# Point defects in crystals that contain oxygen: computed gap between filled and empty levels and maximum atomic spin moment

We calculate the gap between filled and empty levels and maximum atomic spin moment of 8 point defects in crystals that contain oxygen with PBE, using CP2K 2026.2, and collect the results in the table below. A relaxation with r2SCAN precedes these calculations and fixes the structures.

| crystal | crystal structure | defect | gap between filled and empty levels (eV) | max. spin moment of an atom (μB) |
|---|---|---|---|---|
| Mg2SiGeO6 | R3 | In-doped, cell of 40 atoms | 0.0 | 0.102 |
| ZrHf2TiO8 | I-4 | Sc-doped, cell of 24 atoms | 0.0 | 0.109 |
| ScGaO3 | Cm | Hg-doped, cell of 30 atoms | 0.2 | 0.212 |
| KClO3 | P2_1/m | Se-doped, cell of 40 atoms | 0.9 | 0.251 |
| Zr3GeO8 | I-42m | Zr vacancy (4-fold site), cell of 23 atoms | 0.3 | 0.832 |
| Zr3TiO8 | I-42m | N-doped, cell of 24 atoms | 1.3 | 0.903 |
| K2WO4 | C2/m | W vacancy, cell of 27 atoms | 2.1 | 1.575 |
| LaFe2BiO6 | R3 | Pb-doped, cell of 30 atoms | 0.4 | 3.937 |

In most cases a larger maximum atomic spin moment comes with a larger gap between filled and empty levels. A comparison of Pb-doped LaFe2BiO6 and N-doped Zr3TiO8 runs against this tendency. Pb-doped LaFe2BiO6 has the larger maximum atomic spin moment of the two (3.937 μB against 0.903 μB), while its gap between filled and empty levels (0.4 eV) is smaller than that of N-doped Zr3TiO8 (1.3 eV). The largest value of the maximum atomic spin moment belongs to Pb-doped LaFe2BiO6 (3.937 μB) and the smallest to In-doped Mg2SiGeO6 (0.102 μB).